We calculated the mean nearest-neighbour distance, bulk modulus and maximum zone-centre phonon frequency without LO shift of 11 crystals of space group Imm2. The method was SevenNet-0, and the program was SevenNet.

\begin{tabular}{lrrr}
\hline
crystal & mean nearest-neighbour distance (Å) & bulk modulus (GPa) & max. phonon at Γ, no LO shift (cm⁻¹) \\
\hline
Sr2Ca2As2O & 2.6664 & 42.52 & 342.67 \\
TaW3Si7Ge & 2.6164 & 192.67 & 340.84 \\
TaNbP2 & 2.5272 & 193.15 & 317.21 \\
Si4Ge3Sn3 & 2.4894 & 57.25 & 390.16 \\
Si3Ge5Sn2 & 2.4816 & 53.88 & 337.00 \\
TaNbC2 & 2.2746 & 259.72 & 530.92 \\
Hf2SiC & 2.2429 & 148.61 & 488.07 \\
HfTiCrN3 & 2.0872 & 261.31 & 506.02 \\
Cd3Cu4O7 & 2.0262 & 88.94 & 508.16 \\
Mg2Cu3O5 & 1.9739 & 75.63 & 512.31 \\
TiNbO4 & 1.9169 & 91.93 & 602.35 \\
\hline
\end{tabular}

Maximum zone-centre phonon frequency without LO shift and mean nearest-neighbour distance tend to move in opposite directions. Where the maximum zone-centre phonon frequency without LO shift is higher, the mean nearest-neighbour distance is usually smaller. Compare Sr2Ca2As2O with TaNbP2. The maximum zone-centre phonon frequency without LO shift is 342.67 cm⁻¹ for Sr2Ca2As2O and 317.21 cm⁻¹ for TaNbP2. The mean nearest-neighbour distance, however, is 2.6664 Å for Sr2Ca2As2O and 2.5272 Å for TaNbP2, so that of Sr2Ca2As2O is larger. Another exception is found for TaNbC2 and HfTiCrN3. The maximum zone-centre phonon frequency without LO shift of TaNbC2 is higher, at 530.92 cm⁻¹ compared with 506.02 cm⁻¹ for HfTiCrN3. Yet the mean nearest-neighbour distance of TaNbC2 is larger, at 2.2746 Å compared with 2.0872 Å. Of all crystals listed, TiNbO4 has the highest maximum zone-centre phonon frequency without LO shift (602.35 cm⁻¹). TaNbP2 has the lowest maximum zone-centre phonon frequency without LO shift (317.21 cm⁻¹). The mean maximum zone-centre phonon frequency without LO shift is 356.00 cm⁻¹ for the 3 crystals that contain germanium. It is 475.96 cm⁻¹ for all other crystals listed.